**Crystals of space group C2/m that contain oxygen: calculated band gaps**

Calculated with r2SCAN in VASP, the band gaps of 9 crystals of space group C2/m that contain oxygen are collected in the table below. Relaxation of the crystal structures had been carried out with PBEsol beforehand. Mean atomic mass in the table comes from the chemical formula, not from the calculations.

```
crystal     mean atomic mass (u)  band gap (eV)
Co3Pd2PtO6                  56.7          0.000
Ni2CuO3                     38.2          0.000
Bi4PIO4                    105.8          0.590
CaV2O6                      26.4          3.144
ZrSi3O8                     25.3          3.656
LiScZr2O6                   33.0          3.974
Li3AlGa2O6                  23.6          5.286
Li2AlGaO4                   21.8          5.583
Mg2P2O7                     20.2          6.274
```

Crystals with a larger band gap mostly have a lower mean atomic mass, though not in every case. One exception: Bi4PIO4 has the larger band gap (0.590 eV against 0.000 eV for Ni2CuO3), yet its mean atomic mass (105.8 u) is higher than that of Ni2CuO3 (38.2 u).